Minimum direct gap and formation energy of crystals that contain nitrogen

The following table summarizes the minimum direct gap and formation energy of 8 crystals that contain nitrogen, as calculated with VASP 6.6.1 at the HSE06 level.

```
crystal,structure,minimum direct gap (eV),formation energy (eV/atom)
Ga2B3N5,Cm,5.108,-0.7440
CuPN2,I-42d,3.756,-0.3278
Li6I3N,P-3m1,3.146,-0.9538
Hf3Si3N8,C2,2.964,-1.3343
Zn2GaNO2,Cmc2_1,2.609,-1.2246
Mg3N2,R-3c,2.358,-0.7702
CuAsN2,I-42d,1.664,0.3799
Sc2GaInN4,P4mm,1.599,-0.9752
```

When the formation energy is compared with the minimum direct gap, no clear pattern emerges. Among the crystals considered, CuAsN2 has the highest formation energy, at 0.3799 eV/atom, while the lowest formation energy, -1.3343 eV/atom, is obtained for Hf3Si3N8.